Tabulated are calculated isotopically pure lattice thermal conductivity at 300 K, band gap and density (r2SCAN, the unnamed code) for 6 crystals that contain magnesium.

<table>
<tr><th>crystal</th><th>structure</th><th>lattice thermal conductivity at 300 K, single isotopes (W/(m K))</th><th>band gap (eV)</th><th>density (g/cm³)</th></tr>
<tr><td>MgAg2SnTe4</td><td>I-42m</td><td>1.36</td><td>0.40</td><td>5.4</td></tr>
<tr><td>MgHgTe2</td><td>I-42d</td><td>1.01</td><td>1.24</td><td>5.8</td></tr>
<tr><td>MgZrN2</td><td>R-3m</td><td>17.11</td><td>1.45</td><td>5.2</td></tr>
<tr><td>MgZnSe2</td><td>Pmc2_1</td><td>13.34</td><td>2.51</td><td>4.2</td></tr>
<tr><td>MgTe</td><td>P4_2/mnm</td><td>5.89</td><td>3.09</td><td>3.6</td></tr>
<tr><td>Mg3ZnGe2O8</td><td>R-3m</td><td>19.51</td><td>3.18</td><td>4.8</td></tr>
</table>

A larger band gap tends to go with a lower density. One departure: MgHgTe2 exceeds MgAg2SnTe4 in band gap (1.24 eV against 0.40 eV), while its density of 5.8 g/cm³ is higher than the 5.4 g/cm³ of MgAg2SnTe4. Extremes of density: MgHgTe2 at 5.8 g/cm³ and MgTe at 3.6 g/cm³.